The table below lists the maximum atomic spin moment and density of 9 crystals of space group Pmm2, calculated with PBE in VASP.

| crystal | max. spin moment of an atom (μB) | density (g/cm³) |
|---|---|---|
| Fe3Co5 | 2.72 | 8.5 |
| MnCoNi6 | 3.23 | 8.7 |
| CoNiCuPd | 1.84 | 9.6 |
| MnCoNiPd | 3.48 | 9.0 |
| CoNiCu2 | 1.67 | 8.9 |
| ZnFeNiAu | 2.79 | 11.3 |
| Ag3Ir | 0.59 | 12.8 |
| MnCoNi3Pd3 | 3.72 | 9.7 |
| MnFe2CoNi8 | 3.29 | 8.6 |

Comparing the density with the maximum atomic spin moment, we find no clear pattern connecting the two for these crystals. Although the density of MnCoNiPd, 9.0 g/cm³, is close to that of CoNiCu2, 8.9 g/cm³, the maximum atomic spin moment of the two is clearly different: 3.48 μB against 1.67 μB.

With PBE, calculated volumes are usually a little larger than measured ones, and the densities are correspondingly a little too low.